This section reports band gap and effective electron mass of 11 crystals that contain lead, computed with PBEsol in VASP.

```
crystal        structure  band gap (eV)  electron mass (mₑ)
CaSn2PbO6         P4/mmm            1.6                0.24
Si7PbC8            F-43m            1.5                0.52
Pb7Bi4Se13          C2/m            0.4                0.14
Zn5PbSe3S3            Cm            0.9                0.20
MgZn2Pb3Te6         P3m1            0.4                0.58
PbCl2           fluorite            3.2                0.45
Ba2SrTi4PbO12         Cm            2.1                0.68
Pb3P2O8               C2            3.6                0.73
MgPb4SeS4             Cm            0.4                0.22
Ge2PbTe3           P-3m1            0.4                0.08
Ge3PbO8             Immm            0.4                0.15
```

The effective electron mass ranges from 0.08 mₑ for Ge2PbTe3 to 0.73 mₑ for Pb3P2O8. A larger effective electron mass mostly goes with a larger band gap in this set. A counterexample is MgZn2Pb3Te6 against CaSn2PbO6: its effective electron mass is larger (0.58 mₑ against 0.24 mₑ), but its band gap of 0.4 eV is smaller than the 1.6 eV of CaSn2PbO6.